Calculations with PBE in the unnamed plane-wave code were carried out for 7 point defects in crystals that contain ruthenium, and the resulting density of states near the Fermi level and outward shift of the neighbours are tabulated below.

| crystal | crystal structure | defect | DOS within 0.4 eV of the Fermi level (states/eV per atom) | mean outward shift of neighbours (Å) |
|---|---|---|---|---|
| LuRu2Si2 | I4/mmm | Ru-on-Lu antisite, cell of 25 atoms | 0.52 | -0.006 |
| MgRuSn4 | I4/mcm | Ru vacancy, cell of 23 atoms | 0.37 | -0.018 |
| Al2RuB6 | R-3m | B-on-Al antisite, cell of 36 atoms | 0.22 | -0.047 |
| Al2NiRu | P4/mmm | Ni vacancy, cell of 31 atoms | 0.38 | 0.002 |
| PtRu5 | P-6m2 | Ru vacancy (site 2 of 3), +1.5% biaxial strain in the (0001) plane, cell of 23 atoms | 1.11 | -0.039 |
| TiIr2RuO8 | Pmmm | Ru-on-Ir antisite (site 2 of 2), cell of 24 atoms | 0.51 | -0.006 |
| Al8CoCuRu2 | P4/mmm | Cu-on-Al antisite, cell of 24 atoms | 0.39 | -0.048 |

No systematic connection between the outward shift of the neighbours and the density of states near the Fermi level can be made out from the values listed. Among the crystals listed, the outward shift of the neighbours is largest for the Ni vacancy in Al2NiRu at 0.002 Å and smallest for the Cu-on-Al antisite in Al8CoCuRu2 at -0.048 Å.